We used VASP 6.6.1 with PBEsol to calculate the elastic constant C44, volume per atom and Young's modulus of 15 crystals of three elements, and the table summarizes what came out.

```json
[
  {"crystal": "Cd3PbTe4", "structure": "P-43m", "C44 (GPa)": 4, "volume per atom (Å³)": 37.219, "Young's modulus (GPa)": 13.6},
  {"crystal": "Na2PtH4", "structure": "I4/mmm", "C44 (GPa)": 10, "volume per atom (Å³)": 12.784, "Young's modulus (GPa)": 33.9},
  {"crystal": "H4BrN", "structure": "P-43m", "C44 (GPa)": 12, "volume per atom (Å³)": 10.344, "Young's modulus (GPa)": 32.6},
  {"crystal": "Na3AsS3", "structure": "R3c", "C44 (GPa)": 15, "volume per atom (Å³)": 21.609, "Young's modulus (GPa)": 34.3},
  {"crystal": "CaY2Se4", "structure": "spinel", "C44 (GPa)": 18, "volume per atom (Å³)": 29.846, "Young's modulus (GPa)": 26.2},
  {"crystal": "Y2Be3As4", "structure": "P-6m2", "C44 (GPa)": 23, "volume per atom (Å³)": 21.215, "Young's modulus (GPa)": 83.7},
  {"crystal": "InAgSn", "structure": "P3m1", "C44 (GPa)": 28, "volume per atom (Å³)": 22.622, "Young's modulus (GPa)": 44.2},
  {"crystal": "CaLiSb", "structure": "P4/nmm", "C44 (GPa)": 31, "volume per atom (Å³)": 24.352, "Young's modulus (GPa)": 67.8},
  {"crystal": "Zn3Te2S", "structure": "I-4m2", "C44 (GPa)": 35, "volume per atom (Å³)": 24.833, "Young's modulus (GPa)": 68.6},
  {"crystal": "LiCrS2", "structure": "P-3m1", "C44 (GPa)": 36, "volume per atom (Å³)": 15.216, "Young's modulus (GPa)": 109.1},
  {"crystal": "In2Ni3Au", "structure": "P6/mmm", "C44 (GPa)": 39, "volume per atom (Å³)": 16.337, "Young's modulus (GPa)": 121.7},
  {"crystal": "Li2GaRh", "structure": "F-43m", "C44 (GPa)": 65, "volume per atom (Å³)": 12.931, "Young's modulus (GPa)": 102.7},
  {"crystal": "ScGaO3", "structure": "R32", "C44 (GPa)": 77, "volume per atom (Å³)": 10.680, "Young's modulus (GPa)": 219.3},
  {"crystal": "Co3IrSi4", "structure": "R3", "C44 (GPa)": 106, "volume per atom (Å³)": 11.312, "Young's modulus (GPa)": 280.6},
  {"crystal": "Y3InN4", "structure": "P4/mmm", "C44 (GPa)": 112, "volume per atom (Å³)": 13.934, "Young's modulus (GPa)": 280.6}
]
```

- The highest elastic constant C44 in the table belongs to Y3InN4, at 112 GPa, while Cd3PbTe4 has the lowest, at 4 GPa.
- On the whole, crystals with a higher Young's modulus also tend to have a higher elastic constant C44, although the trend is not without exceptions.
- A counterexample is Na2PtH4, whose Young's modulus (33.9 GPa) is higher than that of CaY2Se4 (26.2 GPa) but whose elastic constant C44 (10 GPa) is lower than the value for CaY2Se4 (18 GPa).